**Indium-doped crystals: calculated distance to the site's neighbours, substitution energy and change in volume per atom**

For 12 indium-doped crystals, the table shows the distance to the site's neighbours, substitution energy and change in volume per atom. These were obtained from r2SCAN calculations in the unnamed code.

```
crystal,crystal structure,defect,mean distance to neighbours (Å),substitution energy (eV),change in volume (%)
BaHfN2,P4/nmm,"In-doped, cell of 32 atoms",2.2661,6.029,0.39
Mo3Ge,Pm-3n,"In-doped, cell of 32 atoms",2.8227,1.184,1.22
ThGa2,I4_1/amd,"In-doped, +1.6% biaxial strain in the (001) plane, cell of 30 atoms",2.5569,0.790,0.75
GaAlP2,R3m,"In-doped, cell of 28 atoms",2.5538,0.517,1.51
GaAs,zinc blende,"In-doped, cell of 54 atoms",2.5861,0.328,0.89
SrHg,CsCl type,"In-doped, cell of 32 atoms",3.4718,0.055,0.54
TiNiO3,R-3,"In-doped, cell of 40 atoms",2.1485,0.021,2.08
Zn2CdHgSe2S2,Pm,"In-doped, cell of 32 atoms",2.5916,-0.154,0.89
CuPdSi2Ge2,R3m,"In-doped, cell of 24 atoms",2.8158,-0.489,2.15
CuAgHgGeTe4,I-4,"In-doped, cell of 32 atoms",2.7917,-0.814,1.02
Sr2Cu3O5,Cmmm,"In-doped, cell of 40 atoms",2.0675,-0.838,2.07
Cs2TeCl6,Fm-3m,"In-doped, cell of 36 atoms",2.5384,-1.535,-1.37
```

The substitution energy ranges from -1.535 eV for In-doped Cs2TeCl6 to 6.029 eV for In-doped BaHfN2. Knowing the change in volume per atom of a crystal here says little about its substitution energy.